# Calculated mean nearest-neighbour distance and surface energy of films that contain tantalum

The mean nearest-neighbour distance and surface energy shown here for 15 films that contain tantalum come from PET-OMAD-S calculations run in UPET.

\begin{tabular}{lrrrr}
\hline
crystal & crystal structure & film & mean nearest-neighbour distance (Å) & surface energy (J/m²) \\
\hline
TaVO5(010) & P2\_1/m & 7.5 Å & 1.77 & 0.6 \\
Ta2WCN2(010) & Amm2 & 9.2 Å & 2.01 & 3.3 \\
Li2TaSbN4(010) & C2/m & 4.6 Å & 2.04 & 2.2 \\
TaN(10-10) & P-62m & 16.6 Å & 2.07 & 2.5 \\
Ta2Nb2C3(11-20) & R3m & 6.2 Å & 2.08 & 3.4 \\
TaWC(11-20) & P3m1 & 9.2 Å & 2.10 & 3.6 \\
Ta6SiC5(100) & C2/m & 14.6 Å & 2.17 & 3.5 \\
HfTaC2(110) & P4/mmm & 9.0 Å & 2.20 & 1.8 \\
Ta2Nb2BC(10-10) & P-3m1 & 5.4 Å & 2.23 & 2.5 \\
TaS(11-20) & WC type & 8.2 Å & 2.46 & 1.3 \\
Ti3Ta3Cu2Ru4(10-10) & P-3m1 & 7.6 Å & 2.53 & 2.3 \\
Ta2WMoSi8(010) & Cmm2 & 4.0 Å & 2.54 & 2.2 \\
Ta3Si2Ge4(001) & C222 & 20.0 Å & 2.60 & 1.6 \\
TiTa2W3(100) & P2/m & 5.6 Å & 2.61 & 3.2 \\
Ta2WMo2(010) & Fmmm & 6.8 Å & 2.71 & 2.9 \\
\hline
\end{tabular}

Among these, TaWC(11-20) has the highest surface energy (3.6 J/m²) and TaVO5(010) has the lowest surface energy (0.6 J/m²). There is no clear connection between the mean nearest-neighbour distance and the surface energy for these crystals. Ta3Si2Ge4(001) and TiTa2W3(100) have nearly the same mean nearest-neighbour distance (2.60 Å and 2.61 Å), but clearly different values of surface energy: 1.6 J/m² and 3.2 J/m².